Calculated values of the density of states near the Fermi level, outward shift of the neighbours and maximum shift of a host atom are given below for 8 point defects in crystals that contain niobium. They were obtained with r2SCAN+SOC, using the unnamed code.

| crystal | crystal structure | defect | DOS within 0.4 eV of the Fermi level (states/eV per atom) | mean outward shift of neighbours (Å) | max. shift of a host atom (Å) |
|---|---|---|---|---|---|
| Sr3NbAl2O9 | P-3m1 | Sr vacancy (site 2 of 2), cell of 44 atoms | 0.4 | 0.06 | 0.10 |
| Nb10Si6C | P-31m | Si vacancy, cell of 33 atoms | 0.5 | -0.02 | 0.10 |
| Nb3Ru | P4/mmm | Ru vacancy, cell of 31 atoms | 0.7 | -0.05 | 0.05 |
| Zr3NbC2N2 | R-3m | Zr vacancy (next to 3 C and 3 N), cell of 31 atoms | 0.3 | 0.09 | 0.14 |
| Nb5Ge3B | P6_3/mcm | Ge vacancy, cell of 35 atoms | 0.5 | -0.03 | 0.07 |
| NbWSi2C4 | P3m1 | Si vacancy (site 1 of 2), cell of 31 atoms | 0.4 | 0.21 | 0.24 |
| TaNb4Mo5 | P4/mmm | Nb-on-Ta antisite, cell of 40 atoms | 0.7 | 0.00 | 0.01 |
| TaNbC2 | R-3m | Ta vacancy, cell of 27 atoms | 0.3 | 0.06 | 0.13 |

The outward shift of the neighbours ranges from -0.05 Å for the Ru vacancy in Nb3Ru to 0.21 Å for the Si vacancy in NbWSi2C4. As a rule, though not without exceptions, the crystals with the larger outward shifts of the neighbours are also those with the larger maximum shifts of a host atom. An exception is provided by the Nb-on-Ta antisite in TaNb4Mo5 and the Ge vacancy in Nb5Ge3B. The outward shift of the neighbours is larger for the Nb-on-Ta antisite in TaNb4Mo5, at 0.00 Å compared with -0.03 Å, yet the maximum shift of a host atom of the Nb-on-Ta antisite in TaNb4Mo5 is smaller, at 0.01 Å compared with 0.07 Å. The mean outward shift of the neighbours is 0.08 Å among the 4 crystals that contain carbon and -0.01 Å among the remaining ones.